**Point defects in crystals that contain selenium: calculated maximum gap near the Fermi level and maximum atomic spin moment**

Calculations with GPAW at the TASK level yielded the maximum gap near the Fermi level and maximum atomic spin moment reported below for 6 point defects in crystals that contain selenium. The crystal structures used in these calculations had previously been relaxed at the r2SCAN level.

```
crystal      crystal structure                      defect  max. gap near the Fermi level (eV)  max. spin moment of an atom (μB)
InCuSe2                  I-42d                      25% Fe                               0.384                               3.1
Cu2ZnSnSe4               I-42m  Mo-doped, cell of 40 atoms                               0.515                               1.9
MnGa2Se4                   I-4                      25% Ge                               0.563                               4.4
CdSe                  wurtzite  Pd-doped, cell of 36 atoms                               0.945                               0.9
Zn5Cd2Se2S5                R3m  Sb-doped, cell of 42 atoms                               1.499                               0.3
GeSe2                    I-42d  Bi-doped, cell of 48 atoms                               1.531                               0.1
```

- The maximum atomic spin moment tends to decrease as the maximum gap near the Fermi level increases, so that crystals whose maximum gap near the Fermi level is larger mostly show a smaller maximum atomic spin moment.
- This trend does not hold for every pair, however. Of MnGa2Se4 with 25% Ge and InCuSe2 with 25% Fe, MnGa2Se4 with 25% Ge has the larger maximum gap near the Fermi level (0.563 eV against 0.384 eV), yet its maximum atomic spin moment (4.4 μB) is larger than that of InCuSe2 with 25% Fe (3.1 μB).
- The maximum atomic spin moment ranges from 0.1 μB for Bi-doped GeSe2 to 4.4 μB for MnGa2Se4 with 25% Ge.